Mean nearest-neighbour distance and surface energy in films that contain arsenic

Here we compare mean nearest-neighbour distance and surface energy for 9 films that contain arsenic. The values come from calculations with PET-OMat-S, run in UPET.

```
crystal,crystal structure,film,mean nearest-neighbour distance (Å),surface energy (J/m²)
CoAgAs4(010),P2_1/c,6.0 Å,2.34,0.428
CoPdAs(010),Pnma,5.5 Å,2.38,1.289
Ga2AsP(11-20),R3m,5.9 Å,2.39,0.658
Al2InAs2P(100),Imm2,6.1 Å,2.46,0.687
CeNi2As2(100),I4/mmm,8.0 Å,2.46,1.075
Ga3In2SbAs4(010),Cm,4.2 Å,2.50,0.378
YCuAs2(100),P4/nmm,3.9 Å,2.57,0.894
Al2In3SbAs4(11-20),R3m,8.6 Å,2.57,0.422
ZrHfAs4(100),Pmn2_1,3.7 Å,2.60,0.814
```

Mean nearest-neighbour distance and surface energy do not follow each other in any clear way in this set.